# Volume per atom, formation energy and density computed for a set of crystals with the zinc-blende structure

The table lists 14 crystals with the zinc-blende structure with their volume per atom, formation energy and density. We calculated these values with PET-OMat-S, using UPET. Unlike the other columns, the mean atomic mass comes from the formula.

<table>
<tr><th>crystal</th><th>volume per atom (Å³)</th><th>formation energy (eV/atom)</th><th>mean atomic mass (u)</th><th>density (g/cm³)</th></tr>
<tr><td>AgCl</td><td>27.70</td><td>-0.5916</td><td>71.7</td><td>4.296</td></tr>
<tr><td>TiAs</td><td>23.86</td><td>-0.2692</td><td>61.4</td><td>4.273</td></tr>
<tr><td>InAs</td><td>29.68</td><td>-0.2348</td><td>94.9</td><td>5.307</td></tr>
<tr><td>InP</td><td>26.46</td><td>-0.2322</td><td>72.9</td><td>4.575</td></tr>
<tr><td>CrSe</td><td>24.55</td><td>-0.1673</td><td>65.5</td><td>4.430</td></tr>
<tr><td>InSb</td><td>36.50</td><td>-0.1126</td><td>118.3</td><td>5.382</td></tr>
<tr><td>InBi</td><td>40.41</td><td>0.0314</td><td>161.9</td><td>6.652</td></tr>
<tr><td>InN</td><td>16.11</td><td>0.0368</td><td>64.4</td><td>6.641</td></tr>
<tr><td>AgTe</td><td>31.75</td><td>0.0424</td><td>117.7</td><td>6.157</td></tr>
<tr><td>WN</td><td>12.63</td><td>0.0941</td><td>98.9</td><td>13.005</td></tr>
<tr><td>NiSb</td><td>23.04</td><td>0.1971</td><td>90.2</td><td>6.504</td></tr>
<tr><td>CoGe</td><td>18.24</td><td>0.4806</td><td>65.8</td><td>5.988</td></tr>
<tr><td>ZnN</td><td>11.99</td><td>0.5553</td><td>39.7</td><td>5.498</td></tr>
<tr><td>VSi</td><td>21.30</td><td>0.9935</td><td>39.5</td><td>3.081</td></tr>
</table>

The volume per atom reaches its maximum of 40.41 Å³ for InBi. Its minimum, 11.99 Å³, belongs to ZnN. In most cases, the crystals with a higher mean atomic mass also have a larger volume per atom. An exception appears for WN and CrSe. Their mean atomic masses are 98.9 u and 65.5 u, so the mean atomic mass of WN is higher. Their volumes per atom are 12.63 Å³ and 24.55 Å³, so the volume per atom of WN is smaller. The trend likewise fails for CoGe and TiAs. With 65.8 u against 61.4 u, CoGe has the higher mean atomic mass. The volume per atom of CoGe (18.24 Å³) is still smaller than that of TiAs (23.86 Å³). The mean volume per atom is 13.58 Å³ over the 3 crystals that contain nitrogen. It is 27.59 Å³ over the remaining crystals. Along the series InN 16.11 Å³, InP 26.46 Å³, InAs 29.68 Å³, InSb 36.50 Å³, InBi 40.41 Å³, one element moves down its group. The volume per atom rises at each step.